This table contains calculated values of outward shift of the neighbours and defect formation energy for 7 point defects in crystals that contain hafnium. The calculations used PBE and were carried out in VASP.

```
crystal,crystal structure,defect,mean outward shift of neighbours (Å),defect formation energy (eV)
ZrHfO4,P-4m2,"Hf-on-Zr antisite, cell of 24 atoms",-0.017,-0.28
HfTi4N5,I4/m,"N vacancy (next to 1 Hf and 5 Ti), cell of 29 atoms",0.083,2.72
ZrHfTi2O8,Cmm2,"Ti vacancy (site 1 of 2), cell of 23 atoms",0.165,14.77
HfTi2GeO8,P2/m,"Ge-on-Ti antisite, cell of 24 atoms",-0.040,4.54
HfPdSi,Pnma,"Pd vacancy, cell of 23 atoms",-0.035,2.71
ZrHf2TiO8,P-42m,"Ti-on-Hf antisite, cell of 24 atoms",-0.005,2.02
HfTi4C2N3,Cm,"N vacancy (site 1 of 3), cell of 29 atoms",0.086,2.59
```

Of all entries, the Ti vacancy in ZrHfTi2O8 has the largest outward shift of the neighbours, 0.165 Å, and the Ge-on-Ti antisite in HfTi2GeO8 the smallest, −0.040 Å. No clear relation between outward shift of the neighbours and defect formation energy is seen in this table. Defect energies are for neutral defects and for atoms exchanged with the pure elements.